### Mean nearest-neighbour distance, density and minimum direct gap of crystals of three elements

Below are mean nearest-neighbour distance, density and minimum direct gap of 10 crystals of three elements. All values come from PBEsol calculations in Quantum ESPRESSO.

| crystal | mean nearest-neighbour distance (Å) | density (g/cm³) | minimum direct gap (eV) |
|---|---|---|---|
| Ge3SnO8 (Cmmm) | 1.91 | 6.4 | 1.19 |
| Cd5Te4S (R3m) | 2.73 | 5.7 | 0.25 |
| NaMnAs (P4/nmm) | 2.67 | 4.4 | 0.39 |
| Si2GeN4 (Cc) | 1.75 | 4.3 | 3.49 |
| Pb3Te2Se (P-6m2) | 3.15 | 8.3 | 0.54 |
| TiMnO3 (R3c) | 1.91 | 4.8 | 0.87 |
| Ti2N2O (I4/mmm) | 1.88 | 3.3 | 0.94 |
| GeSnO4 (P-4m2) | 1.93 | 6.6 | 0.88 |
| Ca2PH (P3m1) | 2.51 | 2.0 | 1.64 |
| KTcO4 (I4_1/a) | 1.90 | 3.3 | 3.37 |

Si2GeN4 has the largest minimum direct gap in the table, 3.49 eV. The smallest minimum direct gap, 0.25 eV, belongs to Cd5Te4S. The mean nearest-neighbour distance and the minimum direct gap largely run against each other: a larger mean nearest-neighbour distance usually comes with a smaller minimum direct gap. Ca2PH departs from this. Its mean nearest-neighbour distance is larger than that of TiMnO3 (2.51 Å against 1.91 Å), yet its minimum direct gap is larger (1.64 eV against 0.87 eV).